For 9 films with (001) faces, the electron affinity and band gap were calculated with VASP 6.6.1 at the r2SCAN level and are given in the table.

| crystal | crystal structure | film | electron affinity (eV) | band gap (eV) |
|---|---|---|---|---|
| PbF2(001) | Pnma | 7.6 Å | 1.7 | 5.0 |
| YN(001) | rock salt | 7.4 Å | 2.5 | 0.8 |
| ZnS(001) | P4_2/mnm | 15.2 Å | 3.4 | 2.9 |
| Pb2TeSe(001) | C2/m | 14.5 Å | 3.4 | 0.8 |
| SiGe2(001) | C2/c | 9.7 Å, H-capped | 3.5 | 1.2 |
| Si(001) | diamond | 8.2 Å, H-capped | 3.6 | 1.7 |
| SiO2(001) | P4_12_12 | 5.3 Å | 4.2 | 4.0 |
| MgC2(001) | I4/mmm | 11.2 Å | 4.4 | 2.7 |
| LuVO4(001) | I4_1/a | 8.2 Å | 4.8 | 2.9 |

Comparing the electron affinity with the band gap for these crystals gives no clear relation.